We calculated the volume per atom and density of states near the Fermi level of 9 crystals of two elements with PBE, using VASP, and collected the results in the table below. Unlike the other columns, the mean atomic mass was derived from the formula rather than calculated.

```
crystal   structure  mean atomic mass (u)  volume per atom (Å³)  DOS within 0.2 eV of the Fermi level (states/eV per atom)
Mg2Cu5       I4/mmm                    52                 14.05                                                       0.32
LaCu2        P6/mmm                    89                 20.98                                                       0.65
NbAs      rock salt                    84                 18.32                                                       0.93
NiPd         P4/mmm                    83                 13.24                                                       1.67
Ag3Au    Cu3Au type                   130                 17.79                                                       0.28
Mg2Zn           R32                    38                 19.80                                                       0.32
Ag2Au5         R-3m                   172                 17.88                                                       0.29
Fe3Sn         Fm-3m                    72                 13.62                                                       0.90
CaIn      CsCl type                    77                 28.98                                                       0.50
```

The highest density of states near the Fermi level in the table was found for NiPd, at 1.67 states/eV per atom, and the lowest for Ag3Au, at 0.28 states/eV per atom. We found no systematic connection between the density of states near the Fermi level and the mean atomic mass here.